# Densities of states near the Fermi level in a set of crystals that contain indium

I calculated the densities of states near the Fermi level of 12 crystals that contain indium with TPSS in VASP and list the results in the table below. Before these calculations, I relaxed the crystal structures with a different method, r2SCAN. Note on the mass column: these values follow from the formulas and were not computed. The calculations say nothing about whether each of these crystals can be produced, and some have so far only been described on paper.

\begin{tabular}{lrrr}
\hline
crystal & structure & DOS within 0.2 eV of the Fermi level (states/eV per atom) & mean atomic mass (u) \\
\hline
LuInN2 & P4/mmm & 0.026 & 79 \\
In5P3N2 & R3m & 0.089 & 70 \\
Zr2InC & P6\_3/mmc & 0.284 & 77 \\
LuAl2InAs4 & P4/mmm & 0.311 & 80 \\
InCu2Ag & Pm & 0.321 & 87 \\
YAl2InAs4 & P4/mmm & 0.323 & 70 \\
InCu3Ag2Sn2 & Pm & 0.341 & 95 \\
InAuSn2 & P4/mmm & 0.401 & 137 \\
In2AgAu & P3m1 & 0.410 & 134 \\
La2InAgSb4 & P-4m2 & 0.413 & 123 \\
In2Pd3Bi2 & C2/m & 0.427 & 138 \\
InAlSb2 & Amm2 & 0.453 & 96 \\
\hline
\end{tabular}

In terms of density of states near the Fermi level, InAlSb2 (0.453 states/eV per atom) and LuInN2 (0.026 states/eV per atom) mark the two ends of the set. A higher mean atomic mass mostly goes along with a higher density of states near the Fermi level in this set. Compare InAuSn2 and InAlSb2. The mean atomic mass of InAuSn2 is higher (137 u against 96 u), but its density of states near the Fermi level is lower (0.401 states/eV per atom against 0.453 states/eV per atom), contrary to the tendency. I find another exception in LuInN2 and YAl2InAs4. With 79 u against 70 u, LuInN2 has the higher mean atomic mass, but its density of states near the Fermi level is lower than that of YAl2InAs4, at 0.026 states/eV per atom compared with 0.323 states/eV per atom. LuInN2 and LuAl2InAs4 have nearly the same mean atomic mass (79 u and 80 u) but clearly different densities of states near the Fermi level (0.026 states/eV per atom and 0.311 states/eV per atom).